Table of mean nearest-neighbour distance, density of states near the Fermi level and minimum optical phonon frequency for crystals that contain tin

We calculated the mean nearest-neighbour distance, density of states near the Fermi level and minimum optical phonon frequency of 7 crystals that contain tin with HSEsol, using the unnamed plane-wave code. The results are listed below.

```
crystal     structure  mean nearest-neighbour distance (Å)  DOS within 0.2 eV of the Fermi level (states/eV per atom)  min. optical phonon at Γ (cm⁻¹)
Fe2CoSn         F-43m                                 2.59                                                       0.72                           −272.5
InNiSn   half-Heusler                                 2.64                                                       0.26                            146.6
Fe2PtSn         F-43m                                 2.68                                                       0.31                            147.6
InCuSn   half-Heusler                                 2.73                                                       0.31                            119.0
CdSnS2         P4/mmm                                 2.78                                                       0.14                             41.3
InAuSn   half-Heusler                                 2.84                                                       0.28                            117.2
Ti3Sn      Cu3Au type                                 2.90                                                       0.82                            133.6
```

The minimum optical phonon frequency ranges from −272.5 cm⁻¹ for Fe2CoSn to 147.6 cm⁻¹ for Fe2PtSn. No clear trend links the density of states near the Fermi level to the minimum optical phonon frequency across these crystals. The table lists imaginary phonon frequencies as negative numbers. Where one appears, the structure is not stable in this form.